## Band gaps of crystals that contain cadmium

The workflow computed band gaps for 16 crystals that contain cadmium. It used HSE06@PBE as the method and GPAW 26.7.0 as the program. The results are collected in the following table. PBE+D3(BJ) was used for an earlier relaxation of the crystal structures. The mean atomic mass is fixed by the composition. The calculations play no part in it.

```
crystal      structure  mean atomic mass (u)  band gap (eV)
CaMgCd2Cl8        P2/m                 47.73            5.1
ZnCdSnO3          P4mm                 57.42            0.9
CdCl2            P-3m1                 61.10            4.8
ZnCd3Se4         I-42m                 89.81            1.4
Zr2Cd2P3Cl3       C2/m                 60.65            1.6
CdHg3I2Br6        Pmm2                120.62            2.2
CaCdBr4           P2/m                 78.68            4.1
Cd2Hg2I5Cl3       Pmm2                113.90            2.1
ZrCdBr2O2         P4mm                 65.91            3.0
CdI2              P3m1                122.07            3.1
CaCdF4          P4/nmm                 38.08            4.1
ZnCdSn2O4         P4mm                 59.90            1.4
CdHg3I8          P-42m                144.12            2.1
CdGeCl6             R3                 49.72            3.7
CdI2             P-3m1                122.07            3.0
ZnCd2SnO4         Pmm2                 59.11            1.4
```

In this table, the band gap and the mean atomic mass show no clear relation. Consider the 3 crystals that contain calcium. Their band gap averages 4.4 eV. The remaining crystals average 2.4 eV. For CaMgCd2Cl8, the band gap is 5.1 eV. No other crystal in the table reaches this value. At the other end, ZnCdSnO3 has the smallest band gap, 0.9 eV.